Here we look at 7 films that contain arsenic. The table shows their electron affinity, ionisation energy, band gap and mean nearest-neighbour distance. We calculated these values with PBE, using VASP 6.6.1.

```
crystal            crystal structure                    film  electron affinity (eV)  ionisation energy (eV)  band gap (eV)  mean nearest-neighbour distance (Å)
AlAs(110)                zinc blende                   6.1 Å                    5.02                     5.4          0.336                                 2.47
Al2Ga3As3P2(100)                Imm2                   6.0 Å                    4.89                     5.3          0.420                                 2.40
Al2InSb2As(11-20)               P3m1                   6.6 Å                    4.68                     4.9          0.265                                 2.63
B2AsN(010)                        Cm                   5.6 Å                    4.25                     5.4          1.171                                 1.61
InAs(110)                          –  9 Å, As at the surface                    4.12                     4.9          0.779                                 2.66
Al2GaAs2P(010)                  Imm2                  12.0 Å                    4.12                     5.3          1.141                                 2.41
Ga2In2AsP3(11-20)                R3m                   8.2 Å                    3.88                     5.2          1.315                                 2.44
```

- Let us start with the mean nearest-neighbour distance. InAs(110) has the largest mean nearest-neighbour distance in the table, at 2.66 Å. B2AsN(010) has the smallest, at 1.61 Å.
- Now compare the ionisation energy with the mean nearest-neighbour distance. Crystals with a higher ionisation energy mostly have a smaller mean nearest-neighbour distance. This is a tendency, not a strict rule.
- Not every crystal follows this trend. Compare AlAs(110) with Al2Ga3As3P2(100). AlAs(110) has the higher ionisation energy of the two, 5.4 eV against 5.3 eV. Yet its mean nearest-neighbour distance is larger, 2.47 Å against 2.40 Å.